This table collects 12 crystals that contain phosphorus together with their effective hole mass, band gap and effective electron mass. The values come from calculations with PBE, run in VASP 6.6.1. One column is different from the rest: the mean atomic mass follows from the formula and is not a calculated result.

| crystal | hole mass (mₑ) | band gap (eV) | electron mass (mₑ) | mean atomic mass (u) |
|---|---|---|---|---|
| Ga3In2P5 (R3m) | 0.164 | 0.7 | 0.07 | 59 |
| Zn2SiGeP4 (I-4) | 0.273 | 1.2 | 0.48 | 44 |
| Al2GaIn5As2P6 (Cm) | 0.138 | 0.4 | 0.06 | 65 |
| Al4Sb2AsP (Cm) | 0.215 | 0.9 | 0.36 | 57 |
| Al3GaP2N2 (Pm) | 0.437 | 0.6 | 0.23 | 30 |
| Cs3PBr6 (Fm-3m) | 0.800 | 2.6 | 0.55 | 91 |
| K5SrCaP3 (I-4m2) | 0.636 | 0.5 | 0.19 | 42 |
| Mn2PCl (R-3m) | 0.812 | 0.8 | 0.81 | 44 |
| Ba3CdP2O (P4/mmm) | 0.352 | 0.6 | 0.48 | 86 |
| CsCrP2Se7 (C2) | 3.534 | 0.8 | 0.36 | 73 |
| Zn4PTe2Br (Pmm2) | 0.354 | 0.8 | 0.12 | 78 |
| Li4CuAgP2 (R3m) | 0.202 | 0.7 | 0.11 | 33 |

Of all the crystals in the table, Mn2PCl has the largest effective electron mass, 0.81 mₑ, and Al2GaIn5As2P6 has the smallest, 0.06 mₑ. As a general tendency, the effective electron mass is larger where the effective hole mass is larger. K5SrCaP3 and Zn2SiGeP4 go against this. With 0.636 mₑ, K5SrCaP3 has the larger effective hole mass (for Zn2SiGeP4 it is 0.273 mₑ), but the effective electron mass of K5SrCaP3, 0.19 mₑ, is smaller than that of Zn2SiGeP4, 0.48 mₑ. Averaged over the 3 crystals that contain gallium, the effective electron mass is 0.12 mₑ. Over all the others, it is 0.38 mₑ. For Ba3CdP2O, the effective hole mass is 0.352 mₑ and the effective electron mass is 0.48 mₑ. For Zn4PTe2Br, the effective hole mass is close at 0.354 mₑ, but the effective electron mass is clearly different at 0.12 mₑ.

Band gaps from PBE tend to come out smaller than measured values.